## Formation energy and density of crystals that contain iridium

The formation energy and density given below were computed for 14 crystals that contain iridium at the PBE level, with VASP used for all runs.

```
crystal         structure  formation energy (eV/atom)  density (g/cm³)
Sr2IrO4            I4/mmm                      −1.939            7.181
Ba2Ir2N3F3           Fmm2                      −1.293            6.341
HfNiIrSi2           I-4m2                      −0.776           11.030
CdHgIr2O6            Amm2                      −0.605           10.723
Ni3IrSi4           Pmc2_1                      −0.552            7.739
CoNi6IrSi4Ge4          Pm                      −0.414            7.893
Ni3IrGe4           P2_1/m                      −0.315            9.511
Al2NiIrRu            I4mm                      −0.235            9.973
Ir3Si          Cu3Au type                      −0.143           17.864
ZnGa2Ir2           I4/mmm                      −0.109           12.244
LuYIr6BC3           P-6m2                      −0.096           15.311
NiIr                 Pmmn                      −0.003           16.235
Co3Ir2Ru             P3m1                       0.083           14.267
NiAgIr2              P4mm                       0.159           15.873
```

- Of all entries, Ir3Si has the highest density, at 17.864 g/cm³, while Ba2Ir2N3F3 has the lowest density, at 6.341 g/cm³.
- A higher density mostly goes together with a higher formation energy in this table.
- An exception is found for Ir3Si and Co3Ir2Ru: Ir3Si has the higher density of the two (17.864 g/cm³ against 14.267 g/cm³), yet its formation energy is lower (−0.143 eV/atom against 0.083 eV/atom).

Volumes calculated with PBE tend to be slightly too large, so the densities come out slightly too low. Calculations of this type do not establish that the crystals can be made, and a number of them exist only on paper.